**Calculated Debye temperature and Young's modulus of crystals of space group Pmn2_1**

In SevenNet, with SevenNet-l3i5, the Debye temperature and Young's modulus were calculated for 8 crystals of space group Pmn2_1, and the table reports the results. From the formula alone follows the mean atomic mass, which is therefore not a calculated quantity.

| crystal | elastic Debye temperature (K) | mean atomic mass (u) | Young's modulus (GPa) |
|---|---|---|---|
| GaAgHg2S4 | 188 | 88 | 43.43 |
| LaAlNiSb | 244 | 87 | 71.70 |
| Pd2SiGe | 256 | 78 | 83.49 |
| Ni2PI | 218 | 69 | 50.57 |
| ZrNiSi2 | 353 | 52 | 105.94 |
| ScTaO4 | 304 | 48 | 67.41 |
| TiWO5 | 439 | 45 | 142.88 |
| SrCaH4 | 416 | 22 | 61.13 |

The Young's modulus and the Debye temperature tend to rise together: crystals with a higher Young's modulus mostly show a higher Debye temperature. With a Young's modulus of 83.49 GPa, Pd2SiGe exceeds SrCaH4 (61.13 GPa) in this respect, yet the Debye temperature of Pd2SiGe, 256 K, is lower than that of SrCaH4, 416 K.